Table below has 9 crystals of space group P4mm that contain sulfur. Columns: density, volume per atom and formation energy. All values calculated with MACE-MPA-0 in MACE 0.3.16.

```json
[
  {"crystal": "Th2P2SeS", "density (g/cm³)": 7.962, "volume per atom (Å³)": 22.143, "formation energy (eV/atom)": -1.4875},
  {"crystal": "Zr2Ge2SO", "density (g/cm³)": 6.427, "volume per atom (Å³)": 16.182, "formation energy (eV/atom)": -1.2550},
  {"crystal": "YCd4SbSO3", "density (g/cm³)": 6.133, "volume per atom (Å³)": 20.045, "formation energy (eV/atom)": -1.0956},
  {"crystal": "Zn4Te2SeS", "density (g/cm³)": 5.867, "volume per atom (Å³)": 22.211, "formation energy (eV/atom)": -0.3210},
  {"crystal": "BaHfS3", "density (g/cm³)": 5.492, "volume per atom (Å³)": 24.916, "formation energy (eV/atom)": -1.8170},
  {"crystal": "TiPbS3", "density (g/cm³)": 4.713, "volume per atom (Å³)": 24.752, "formation energy (eV/atom)": -0.8787},
  {"crystal": "Mg2ZnCdS4", "density (g/cm³)": 3.994, "volume per atom (Å³)": 18.433, "formation energy (eV/atom)": -0.9402},
  {"crystal": "LiSnS3", "density (g/cm³)": 3.062, "volume per atom (Å³)": 24.060, "formation energy (eV/atom)": -0.3225},
  {"crystal": "Ta3SbS10", "density (g/cm³)": 3.022, "volume per atom (Å³)": 38.669, "formation energy (eV/atom)": -0.3093}
]
```

Most crystals here follow one pattern. The higher the formation energy, the lower the density. A few break it. One case that does not fit: Zn4Te2SeS against Mg2ZnCdS4. The formation energy of Zn4Te2SeS is higher (-0.3210 eV/atom against -0.9402 eV/atom). Its density is higher (5.867 g/cm³ against 3.994 g/cm³). Zr2Ge2SO also goes against the trend when compared with BaHfS3. Its formation energy is higher (-1.2550 eV/atom vs. -1.8170 eV/atom). Yet its density is higher (6.427 g/cm³ vs. 5.492 g/cm³). Zn4Te2SeS and LiSnS3 barely differ in formation energy (-0.3210 eV/atom, -0.3225 eV/atom). In density they are well apart (5.867 g/cm³, 3.062 g/cm³). Formation energy runs from -1.8170 eV/atom for BaHfS3 up to -0.3093 eV/atom for Ta3SbS10.